Values of density and elastic constant C13 in crystals of four elements

The following table gives calculated density and elastic constant C13 for 15 crystals of four elements. The calculations used MACE-MPA-0+D3(BJ) as implemented in MACE 0.3.16.

```
crystal	density (g/cm³)	C13 (GPa)
Mg2Al2Te2S3 (P-3m1)	3.52	15
Li2TaAsO6 (R-3)	6.21	124
Al4SbAsP2 (P-42m)	3.37	72
Na2InAgO2 (I4mm)	4.97	29
Zn2GaIn3O8 (R-3m)	6.45	99
Sr3Si6N2O12 (P-3)	3.66	32
SrZrAl2O6 (P4/mmm)	5.41	103
AlGaB2N4 (P-6m2)	3.33	19
BaTi2SnO6 (P4/mmm)	5.95	123
LaMg2TaO6 (R-3)	5.97	85
Mg2Zn4Te3Se3 (P3m1)	4.79	30
RbNaSeO4 (P-3m1)	3.65	9
Mg3Zn2CdTe6 (P3m1)	4.68	30
YScCO (P6_3mc)	4.40	95
In4SbAsP2 (P-42m)	5.20	51
```

The elastic constant C13 and the density tend to rise together in this table. Al4SbAsP2 has a higher elastic constant C13 than Na2InAgO2 (72 GPa against 29 GPa), yet its density is lower, at 3.37 g/cm³ against 4.97 g/cm³.